For 7 crystals of space group P4/mbm, the shear modulus, minimum optical phonon frequency and volume per atom were calculated with MACE-MPA-0 in MACE and collected in the table below. Mean atomic masses were taken from the formulas, not from the calculations.

```
crystal,shear modulus (GPa),mean atomic mass (u),min. optical phonon at Γ (cm⁻¹),volume per atom (Å³)
Y3Ag2,8.7,96.5,31.4,26.55
Cs3CuF5,5.5,61.9,-59.1,23.79
La2Cu2Ag,18.9,102.6,47.7,23.75
NaSbO3,95.5,38.5,83.0,11.94
Nb2MnB2,164.6,52.5,140.5,11.36
ScAlO3,117.7,24.0,-187.5,9.58
MnCr2B2,187.6,36.1,161.6,8.83
```

A larger volume per atom tended to go with a lower shear modulus in this table. An example that did not follow was Y3Ag2 against Cs3CuF5. The volume per atom was 26.55 Å³ for Y3Ag2 and 23.79 Å³ for Cs3CuF5, yet the shear modulus of Y3Ag2 (8.7 GPa) was higher than that of Cs3CuF5 (5.5 GPa). MnCr2B2 came out with the highest shear modulus (187.6 GPa), while Cs3CuF5 had the lowest (5.5 GPa).

Imaginary phonon frequencies were listed in the table as negative numbers. Where one appeared, the structure was not stable in the form given.